Formation energy, volume per atom and density for a set of crystals that contain mercury

This table gives calculated values of formation energy, volume per atom and density for 14 crystals that contain mercury. The calculations were done with TM in VASP.

```
crystal       structure  formation energy (eV/atom)  volume per atom (Å³)  density (g/cm³)
MgHgPb2As4          I-4                      0.0712                 29.24             6.67
Hg4TeSe3           Cmmm                     -0.0611                 24.23             9.99
Hg3PbTe4          Pm-3m                     -0.0851                 28.90             9.48
HgS            wurtzite                     -0.1163                 25.97             7.44
ZnHg3Te4          P-43m                     -0.1305                 32.89             7.43
HgPbSe2           P-4m2                     -0.1593                 33.87             6.93
Ag2HgSnSe2S2         Cm                     -0.1689                 25.91             6.07
Zn3HgTe4          P-43m                     -0.2677                 29.52             6.38
HgCdSe2           P-4m2                     -0.3151                 28.91             6.76
AlCuHg2Se4          I-4                     -0.3326                 24.87             6.74
Cd5HgTe4Se2        P3m1                     -0.3352                 32.43             6.11
ZnHgSe2           P-4m2                     -0.3491                 25.64             6.86
AlCdCuHgSe4         I-4                     -0.4292                 24.73             6.04
MgHgSe2           P-4m2                     -0.6744                 27.53             5.77
```

The density ranges from 5.77 g/cm³ for MgHgSe2 up to 9.99 g/cm³ for Hg4TeSe3. As a rule, crystals with a higher density also have a higher formation energy, though there are exceptions.

Not every pair follows this. The formation energy of ZnHgSe2 (-0.3491 eV/atom) is lower than that of Ag2HgSnSe2S2 (-0.1689 eV/atom), even though ZnHgSe2 has a higher density, 6.86 g/cm³ against 6.07 g/cm³. The density of MgHgPb2As4 is 6.67 g/cm³, very close to the 6.74 g/cm³ of AlCuHg2Se4. Their formation energy, on the other hand, is quite different, at 0.0712 eV/atom and -0.3326 eV/atom.